**Crystals that contain germanium: density, formation energy and volume per atom**

For 6 crystals that contain germanium, the table gives the density, formation energy and volume per atom as calculated with PBEsol in CP2K.

```
crystal      structure  density (g/cm³)  formation energy (eV/atom)  volume per atom (Å³)
HfGeN2             R3m              8.8                     -0.6442                13.194
Ge3Sn2Te4Se         Cm              6.1                     -0.2645                28.466
HfTiGe2O8          P-1              6.6                     -2.4675                10.554
Si2GeSnO8           C2              3.5                     -2.0354                14.910
Ti3Pt3SiGe2     C222_1              9.7                     -0.9355                17.227
Ge9Sn2C             Cm              5.4                      0.2115                23.146
```

With 0.2115 eV/atom, Ge9Sn2C tops the table in formation energy, and HfTiGe2O8 comes last with -2.4675 eV/atom. The data show a broad trend in which the volume per atom is larger where the formation energy is higher. HfGeN2 departs from this trend: its formation energy is higher than that of Si2GeSnO8 (-0.6442 eV/atom against -2.0354 eV/atom), yet its volume per atom is smaller (13.194 Å³ against 14.910 Å³).